**Calculated band gap and density: crystals that contain oxygen**

For 14 crystals that contain oxygen, we calculated the band gap and density with AM05, using SIESTA. The results are collected in the table.

```
crystal    structure  band gap (eV)  density (g/cm³)
SrZrO3        I4/mcm           3.58            5.442
Ba2LaNbO6       C2/m           3.06            6.258
YCuO2       P6_3/mmc           2.72            5.024
YCuO2           R-3m           2.70            5.025
BaCaTi2O6     P4/mmm           1.78            5.095
NaO            P-62m           1.77            2.541
SnO2          P6_222           1.70            3.665
GeO2            Pbcn           1.35            6.123
InCuW2O8        C2/c           0.71            8.033
LiVO2           R-3m           0.00            4.512
Al2W2S7O        Imm2           0.00            5.159
FeRuBi2O6       C2/m           0.00            9.179
Sr2MoO4       I4/mmm           0.00            5.709
Cr2MoO9       P4/mmm           0.00            3.866
```

The density does not follow the band gap in any clear way here. With AM05, calculated band gaps tend to come out smaller than the measured values.